### Table of Young's modulus and longitudinal speed of sound for crystals that contain aluminium

Below are 15 crystals that contain aluminium. For each one, UPET calculations at the PET-OMAD-S level give the Young's modulus and longitudinal speed of sound shown.

| crystal | structure | Young's modulus (GPa) | longitudinal speed of sound (km/s) |
|---|---|---|---|
| YSc2Al3N6 | C2/m | 338.76 | 9.152 |
| Zr3HfAlN3 | P-6m2 | 275.74 | 6.429 |
| Al3CoRh2 | P-3m1 | 243.32 | 6.414 |
| YAlInN3 | P-3m1 | 231.40 | 6.852 |
| Al6AsN5 | P31m | 225.14 | 8.925 |
| ZrAl3 | Cu3Au type | 144.96 | 6.391 |
| AlWCN | P3m1 | 143.12 | 5.835 |
| LiScAl6 | Fm-3m | 127.64 | 7.295 |
| Al6SbAs4P | Cm | 90.53 | 5.589 |
| AlCuTe2 | R-3m | 78.68 | 4.165 |
| Al2SbAs | Pmc2_1 | 77.43 | 4.937 |
| AlInPt | half-Heusler | 76.77 | 3.957 |
| AlIn3As3P | Pm | 72.93 | 4.408 |
| Al3InSb3As | Pm | 67.83 | 4.312 |
| AlAgSiTe2Se2 | C2 | 48.49 | 3.396 |

Sort the table by Young's modulus, and the longitudinal speed of sound mostly increases along with it. Zr3HfAlN3 and Al6AsN5 go against the tendency. The Young's modulus of Zr3HfAlN3 is higher (275.74 GPa, compared with 225.14 GPa), and still its longitudinal speed of sound is lower: 6.429 km/s compared with 8.925 km/s. The longitudinal speed of sound ranges from 3.396 km/s for AlAgSiTe2Se2 up to 9.152 km/s for YSc2Al3N6.

Not every crystal here is known to exist. Calculations of this kind do not show which ones can be made.